# Table of work function and density of states near the Fermi level for films with (111) faces that contain tungsten

Below are calculated values of the work function and density of states near the Fermi level for 9 films with (111) faces that contain tungsten. The method is PBE, and the program is GPAW 26.7.0.

| crystal | crystal structure | film | work function (eV) | DOS within 0.2 eV of the Fermi level (states/eV per atom) |
|---|---|---|---|---|
| Co2WSi3(111) | – | 12 Å, W at the surface | 4.25 | 0.5 |
| Ta4W(111) | – | 10 Å, W at the surface | 4.24 | 0.8 |
| AuW3(111) | – | 7 Å, Au at the surface | 4.82 | 0.9 |
| W(111) | – | 7 Å, W at the surface | 4.28 | 1.0 |
| FeW3(111) | – | 7 Å, Fe at the surface | 4.40 | 1.0 |
| Nb9W2(111) | – | 10 Å, W at the surface | 4.21 | 1.1 |
| Ti4Ni3W2(111) | – | 10 Å, W at the surface | 4.68 | 1.2 |
| Tl2WCl6(111) | Fm-3m | 17.4 Å | 4.48 | 1.2 |
| K2WCl6(111) | Fm-3m | 11.5 Å | 4.17 | 1.3 |

For these crystals, the density of states near the Fermi level and the work function appear unrelated. The density of states near the Fermi level is highest for K2WCl6(111), with 1.3 states/eV per atom. It is lowest for Co2WSi3(111), with 0.5 states/eV per atom.